This table holds the lattice parameter c, density and minimum optical phonon frequency that I calculated for 12 crystals of space group P2_1/m that contain nitrogen. The calculations were done with PBEsol in the unnamed code.

\begin{tabular}{lrrr}
\hline
crystal & c (Å) & density (g/cm³) & min. optical phonon at Γ (cm⁻¹) \\
\hline
YSc2N3 & 7.97 & 5.0 & 144.88 \\
Si2GeN4 & 7.77 & 4.0 & 134.81 \\
Nb4CN & 10.78 & 8.1 & 115.84 \\
Si3P2N2 & 8.32 & 2.9 & 104.69 \\
SiGeSnN4 & 8.20 & 5.0 & 86.54 \\
GeSn2N4 & 8.61 & 5.7 & 60.90 \\
Hf2GeN4 & 8.61 & 7.9 & 60.28 \\
Ba2ZnAsN & 9.04 & 5.7 & 53.22 \\
Ge3P2N2 & 8.98 & 4.4 & 48.62 \\
Si2CN4 & 7.29 & 3.3 & -64.06 \\
YGa2N3 & 8.54 & 5.8 & -88.15 \\
Ti3P2N2 & 7.32 & 3.7 & -143.45 \\
\hline
\end{tabular}

The highest density in the table belongs to Nb4CN (8.1 g/cm³), the lowest to Si3P2N2 (2.9 g/cm³). As a rule, the lattice parameter c is larger where the density is higher, though not in every case. An exception is Si2GeN4: its density (4.0 g/cm³) is higher than that of Si3P2N2 (2.9 g/cm³), yet its lattice parameter c (7.77 Å) is smaller than that of Si3P2N2 (8.32 Å). Likewise, YGa2N3 does not follow the tendency when compared with Ge3P2N2. With 5.8 g/cm³ it has the higher density (against 4.4 g/cm³ for Ge3P2N2), while its lattice parameter c is smaller than that of Ge3P2N2, at 8.54 Å versus 8.98 Å. In the phonon table, I list imaginary frequencies as negative numbers. Wherever one appears, the structure is not stable in this form.